Lattice parameter a and minimum direct gap of crystals of space group I-4 that contain oxygen

For 16 crystals of space group I-4 that contain oxygen, the lattice parameter a and minimum direct gap were calculated with LDA using VASP 6.6.1, and the results are given below. No calculation is required for the mean atomic mass, which is fixed by the formula.

```
crystal,a (Å),mean atomic mass (u),minimum direct gap (eV)
BeSO4,4.43,18,7.3
MgSO4,5.13,20,5.6
BAsO4,4.45,25,4.9
BeSeO4,4.60,25,4.6
YNbSi2O8,4.71,30,2.8
BeTeO4,4.86,33,2.8
YTi2NbO8,4.91,34,2.5
Zr2SiGeO8,4.78,34,4.3
SrCaZrTiO6,5.49,36,2.9
YNbGe2O8,4.83,38,3.0
SiGeSn2O8,4.73,39,1.9
Hf2SiGeO8,4.75,49,4.7
BaCaHfTiO6,5.55,50,2.7
SrZrTiPbO6,5.59,53,2.5
SrTiSnPbO6,5.55,56,2.9
SrHfTiPbO6,5.57,62,2.6
```

For most crystals in the table, a larger lattice parameter a is accompanied by a higher mean atomic mass. An exception to this tendency is MgSO4: its lattice parameter a is larger than that of SiGeSn2O8 (5.13 Å against 4.73 Å), yet its mean atomic mass is lower (20 u against 39 u). The lattice parameter a ranges from 4.43 Å for BeSO4 to 5.59 Å for SrZrTiPbO6.